None of the numbers below were measured. The change in volume per atom, distance to the site's neighbours and gap between filled and empty levels of these 12 point defects in crystals that contain oxygen were calculated with HSE06 in the unnamed code.

```
crystal,crystal structure,defect,change in volume (%),mean distance to neighbours (Å),gap between filled and empty levels (eV)
BaTiO3,R3m,25% Si,4.816,2.09,4.6
ZnGa2O4,spinel,"Cd-doped, cell of 56 atoms",1.275,2.11,4.2
In2Ge2O7,C2/m,10% Si,-0.911,1.63,4.0
Ba2SnO4,I4/mmm,"S-doped, cell of 35 atoms",4.274,2.41,3.9
ScVO4,I4_1/amd,"Se-doped, cell of 36 atoms",4.698,2.18,2.9
MgAl2O4,Cmcm,"Ni-doped, cell of 70 atoms",0.180,1.95,2.7
Al4Bi2O9,Pbam,"Ge-doped, cell of 30 atoms",-1.046,1.94,2.0
GeO2,P4_12_12,"Ni-doped, cell of 24 atoms",0.200,1.77,1.7
Sc6TeO12,R-3,"Ti-doped, cell of 38 atoms",-0.094,1.99,1.4
Sr2SnO4,Cmce,"P-doped, cell of 28 atoms",6.038,2.51,1.2
InGaZnO4,R3m,"Sn-doped, cell of 28 atoms",3.897,2.22,1.1
Ga4GeO8,C2/m,"Pb-doped, cell of 26 atoms",6.581,2.25,0.0
```

Look down the table and a trend appears: crystals whose change in volume per atom is larger usually have a distance to the site's neighbours that is larger. BaTiO3 with 25% Si and Sn-doped InGaZnO4 go against this trend. BaTiO3 with 25% Si has the larger change in volume per atom (4.816 % against 3.897 %), yet its distance to the site's neighbours is smaller, at 2.09 Å against 2.22 Å. P-doped Sr2SnO4 has the largest distance to the site's neighbours in the table, at 2.51 Å, and In2Ge2O7 with 10% Si the smallest, at 1.63 Å.